We use VASP to calculate, with r2SCAN, the mean nearest-neighbour distance and lattice parameter c of 10 crystals with the rutile structure. The table collects the results.

| crystal | mean nearest-neighbour distance (Å) | c (Å) |
|---|---|---|
| SrBr2 | 3.05 | 4.670 |
| Rb2O | 2.79 | 4.401 |
| PbS2 | 2.64 | 3.961 |
| TiSe2 | 2.49 | 3.576 |
| RhSe2 | 2.46 | 3.878 |
| MoS2 | 2.38 | 3.251 |
| Hf2N | 2.22 | 3.240 |
| AuO2 | 2.02 | 3.398 |
| PtO2 | 1.99 | 3.193 |
| Ru2N | 1.97 | 2.803 |

The mean nearest-neighbour distance ranges from 1.97 Å for Ru2N to 3.05 Å for SrBr2. On the whole, the crystals with the larger lattice parameter c also have the larger mean nearest-neighbour distance. Compare RhSe2 and TiSe2. The lattice parameter c of RhSe2 is larger, 3.878 Å against 3.576 Å, but its mean nearest-neighbour distance is smaller: 2.46 Å against 2.49 Å.